This page collects calculated mean nearest-neighbour distance and formation energy for 12 crystals of three elements. The calculations used PBEsol as implemented in GPAW. Only the mean atomic mass is not a calculated value. It is derived from the formula.

```
crystal,mean nearest-neighbour distance (Å),formation energy (eV/atom),mean atomic mass (u)
H4BrN (P-43m),1.271,-0.65,16.3
ZrAlC2 (R-3m),2.229,-0.09,35.6
Cs2ZrF6 (P-3m1),2.248,-3.44,52.3
ZnPdP4 (Pc),2.254,-0.25,49.3
In3IO4 (P4/mmm),2.307,-1.20,66.9
RuPbP2 (R3m),2.340,0.11,92.6
Si2Ge5Sn (P3m1),2.444,0.06,67.3
NaNiSe2 (C2/c),2.478,-0.47,59.9
LiGaPd2 (Heusler),2.590,-0.70,72.4
SrScGa8 (C2/m),2.631,-0.33,69.0
LiZn2Ag (Heusler),2.658,-0.17,61.4
CdPb2Te3 (C2),2.978,-0.31,151.6
```

There is a general tendency for the mean nearest-neighbour distance to be larger in crystals where the mean atomic mass is higher. RuPbP2 and LiZn2Ag break the pattern. RuPbP2 has the higher mean atomic mass, 92.6 u to 61.4 u, but its mean nearest-neighbour distance is smaller, 2.340 Å to 2.658 Å. At the two ends of the mean nearest-neighbour distance range are CdPb2Te3, with 2.978 Å, and H4BrN, with 1.271 Å.